Crystals that contain platinum: density of states near the Fermi level and Fermi velocity

Using WC in SIESTA 5.4.2, we calculated the density of states near the Fermi level and Fermi velocity of 8 crystals that contain platinum, and the results are listed below. The geometries come from an earlier relaxation with PBE.

```
crystal           DOS within 0.2 eV of the Fermi level (states/eV per atom)  mean Fermi velocity (×10⁵ m/s)
AlCuPt (Imm2)                                                          0.29                           9.186
PtSb (NiAs type)                                                       0.49                           7.468
PtTe (R-3m)                                                            0.48                           7.600
Fe2NiPt (P2/m)                                                         0.89                           3.117
MgPtO2 (R-3m)                                                          0.90                           2.677
FeNi2Pt (Pmmm)                                                         1.04                           2.651
Fe2NiPt (Pmmm)                                                         0.65                           4.141
Pt2Si (I4/mmm)                                                         0.25                          10.542
```

The highest density of states near the Fermi level in the table belongs to FeNi2Pt (1.04 states/eV per atom). The lowest density of states near the Fermi level belongs to Pt2Si (0.25 states/eV per atom). The ranking by density of states near the Fermi level is the exact reverse of the ranking by Fermi velocity for every crystal in the table. Of the crystals listed, 3 contain iron. Their mean density of states near the Fermi level is 0.86 states/eV per atom, while the others have a mean of 0.48 states/eV per atom.